Here we turn to 10 crystals that contain sulfur. Their elastic constant C12 and minimum direct gap, as listed in the table, come from calculations with GFN1-xTB performed in tblite.

```
crystal    structure  C12 (GPa)  minimum direct gap (eV)
HfW3S8         P-6m2         52                     0.50
HfW3Se4S4      P-6m2         43                     0.58
WS2         P6_3/mmc         40                     2.15
WS2              R3m         40                     2.16
W2Mo2SeS7       P3m1         38                     1.27
WMoSe2S2       P-6m2         32                     1.42
W2Mo2TeS7       P3m1         30                     0.72
WSeS             R3m         30                     2.14
WSeS          P6_3mc         29                     2.08
TiS2           Fd-3m         22                     0.28
```

No clear relation between minimum direct gap and elastic constant C12 emerges from this table. No crystal in the table exceeds HfW3S8 in elastic constant C12 (52 GPa), and none falls below TiS2 (22 GPa). Some of the crystals considered here exist only on paper. The calculations say nothing about whether each can be made.